### A comparison of density and volume per atom across crystals of space group P3m1

Calculations with SCAN in VASP provide the density and volume per atom of 16 crystals of space group P3m1, which are set out in the table below. Unlike the other columns, the mean atomic mass is not calculated but simply follows from the formula of each crystal.

| crystal | density (g/cm³) | mean atomic mass (u) | volume per atom (Å³) |
|---|---|---|---|
| SrAlSiH | 3.1 | 36 | 19.04 |
| Si3Ge2C | 3.8 | 40 | 17.51 |
| YAl2N3 | 4.0 | 31 | 12.73 |
| MgGeAs2 | 4.1 | 62 | 25.10 |
| Ba2SbI | 4.1 | 131 | 52.79 |
| Al3Sb2N | 4.2 | 56 | 22.35 |
| Ca2BiI | 4.3 | 104 | 39.92 |
| MgGeN2 | 4.4 | 31 | 11.90 |
| MgZnTe2 | 4.6 | 86 | 30.85 |
| AlSbAsN | 4.9 | 59 | 20.32 |
| In3AsP2 | 5.0 | 80 | 26.40 |
| AlGaInSb3 | 5.2 | 96 | 30.88 |
| Ge7Sn | 5.3 | 78 | 24.39 |
| Ge5C | 5.4 | 63 | 19.35 |
| La2LuYO6 | 7.2 | 64 | 14.69 |
| Al4Ir2Ru2Mo | 8.9 | 88 | 16.44 |

- In most cases, a crystal whose volume per atom is larger than that of another also has the higher mean atomic mass of the two, though some pairs depart from this pattern.
- An exception can be seen in MgGeAs2 compared with Al4Ir2Ru2Mo, since MgGeAs2 has a larger volume per atom (25.10 Å³ as opposed to 16.44 Å³) but a lower mean atomic mass (62 u as opposed to 88 u).
- The comparison of Al3Sb2N with La2LuYO6 gives a further exception. Here the larger volume per atom belongs to Al3Sb2N (22.35 Å³, against 14.69 Å³ for La2LuYO6), while the mean atomic mass of Al3Sb2N, at 56 u, is lower than the 64 u found for La2LuYO6.
- Taken as a group, the 4 crystals that contain antimony show a mean volume per atom of 31.59 Å³, compared with 21.53 Å³ for the others.